Table of minimum direct gap and Young's modulus for crystals that contain selenium

The table lists the minimum direct gap and Young's modulus of 11 crystals that contain selenium, calculated with PBEsol in VASP 6.6.1.

\begin{tabular}{lrrr}
\hline
crystal & structure & minimum direct gap (eV) & Young's modulus (GPa) \\
\hline
Na3CaLaSe4 & P-43m & 2.6 & 20.0 \\
Na2MgSe2 & Ibam & 2.1 & 27.6 \\
CsLiSe & P4/nmm & 2.4 & 32.1 \\
MgSe & wurtzite & 2.5 & 39.5 \\
MgZnSe2 & Pmc2\_1 & 1.8 & 52.0 \\
Zn3HgTe2Se2 & Pmm2 & 0.3 & 57.1 \\
Al2CuAuSe4 & I-4 & 0.5 & 59.2 \\
Zn2TeSe & P3m1 & 0.5 & 65.7 \\
Pb5Te4Se & R-3m & 0.6 & 69.2 \\
ZnSe2 & Pa-3 & 0.8 & 78.7 \\
Pb6SeS5 & P-3m1 & 0.2 & 82.2 \\
\hline
\end{tabular}

- The minimum direct gap is largest for Na3CaLaSe4, at 2.6 eV, and smallest for Pb6SeS5, at 0.2 eV.
- Where the minimum direct gap is larger, the Young's modulus is usually lower, although the relation is not strict.
- The tendency does not hold for ZnSe2 and Zn3HgTe2Se2. Although ZnSe2 has a larger minimum direct gap (0.8 eV, against 0.3 eV for Zn3HgTe2Se2), its Young's modulus of 78.7 GPa is higher than the 57.1 GPa of Zn3HgTe2Se2.
- Crystals that contain tellurium, of which there are 3, have a mean minimum direct gap of 0.5 eV. The rest average 1.6 eV.

Calculations of this kind do not show whether all of these crystals can be made, and some exist only on paper.